Crystals of two elements: Young's modulus and transverse speed of sound

Here are Young's modulus and transverse speed of sound of 9 crystals of two elements. Every number comes from an SOGGA calculation in VASP.

```
crystal,structure,Young's modulus (GPa),transverse speed of sound (km/s)
ZrSe,NiAs type,212.4,3.4
MnSe,NiAs type,82.3,2.3
InAs,rock salt,77.1,2.0
Nb3W,Fm-3m,148.4,2.2
NiSe,NiAs type,93.3,2.1
HfSe,NiAs type,239.4,2.9
InP,rock salt,102.8,2.5
PtPb2,fluorite,48.0,1.1
HgS,wurtzite,42.9,1.4
```

As a rule, Young's modulus and transverse speed of sound go up together here: a higher Young's modulus mostly comes with a higher transverse speed of sound. Nb3W and MnSe do not fit the tendency. The Young's modulus of Nb3W is higher (148.4 GPa against 82.3 GPa), while its transverse speed of sound is lower (2.2 km/s against 2.3 km/s). The highest transverse speed of sound in the table belongs to ZrSe (3.4 km/s), the lowest to PtPb2 (1.1 km/s).